The following table holds 12 manganese-doped crystals together with their change in volume per atom, substitution energy and distance to the site's neighbours, all calculated by me with SevenNet-0 in SevenNet.

```
crystal    crystal structure                      defect  change in volume (%)  substitution energy (eV)  mean distance to neighbours (Å)
In2CuS4               spinel  Mn-doped, cell of 28 atoms                 -2.85                      -0.2                           2.3747
ZrMo2            cubic Laves  Mn-doped, cell of 24 atoms                 -1.21                       0.1                           2.6014
TaNbCr4                F-43m  Mn-doped, cell of 24 atoms                 -1.49                       1.0                           2.8764
ZrNbC2                  R-3m  Mn-doped, cell of 28 atoms                 -0.70                       2.6                           2.2651
TiTa2MoC2               P3m1  Mn-doped, cell of 24 atoms                 -1.27                       1.7                           2.0634
Ge                  P6_3/mmc  Mn-doped, cell of 32 atoms                 -0.36                       1.4                           2.3365
LiMg3Ag4               Im-3m  Mn-doped, cell of 32 atoms                 -0.59                       1.0                           2.8292
NbCr2            cubic Laves  Mn-doped, cell of 24 atoms                 -0.45                      -0.1                           2.4825
MoN                 P6_3/mmc  Mn-doped, cell of 32 atoms                 -0.51                       0.2                           2.1858
TiNbCN                   R3m  Mn-doped, cell of 28 atoms                 -0.47                       3.1                           2.2127
Ni3S4                  Fd-3m  Mn-doped, cell of 28 atoms                  0.42                      -0.2                           2.1528
CrW2MoN4               P-3m1  Mn-doped, cell of 32 atoms                 -1.05                       0.1                           2.2523
```

The distance to the site's neighbours is nearly the same for Mn-doped MoN and Mn-doped TiNbCN (2.1858 Å and 2.2127 Å), yet their substitution energies differ clearly: 0.2 eV and 3.1 eV. Sorting the crystals by distance to the site's neighbours does not bring their substitution energy into any recognisable order. The 3 crystals that contain carbon have a mean substitution energy of 2.5 eV. For the others the mean is 0.4 eV.

The defects are neutral, and their energies are for atoms exchanged with the pure elements.